I ran PBE calculations in the unnamed plane-wave code on 11 crystals that contain tellurium, and the table below collects their volumes per atom. Unlike the other columns, the mean atomic mass follows from the formula alone.

\begin{tabular}{lrrr}
\hline
crystal & structure & mean atomic mass (u) & volume per atom (Å³) \\
\hline
TeO5 & P6/mmm & 35 & 16.19 \\
Re2Te & Pnnm & 167 & 17.18 \\
Re2Te & antifluorite & 167 & 19.15 \\
B2Te & P4/mmm & 50 & 19.84 \\
Be3TeO2 & P6/mmm & 31 & 21.05 \\
CdTeS4 & I4/mmm & 61 & 22.49 \\
TeF3 & P4/mmm & 46 & 22.91 \\
Ti2PtTe3 & R3m & 112 & 27.76 \\
MoTe2 & C2/m & 117 & 27.77 \\
Mg5Te3 & R3m & 63 & 30.37 \\
Be3Te4 & R3m & 77 & 34.85 \\
\hline
\end{tabular}

In this table, the volume per atom and the mean atomic mass show no clear relation. I find the largest volume per atom for Be3Te4 (34.85 Å³) and the smallest for TeO5 (16.19 Å³).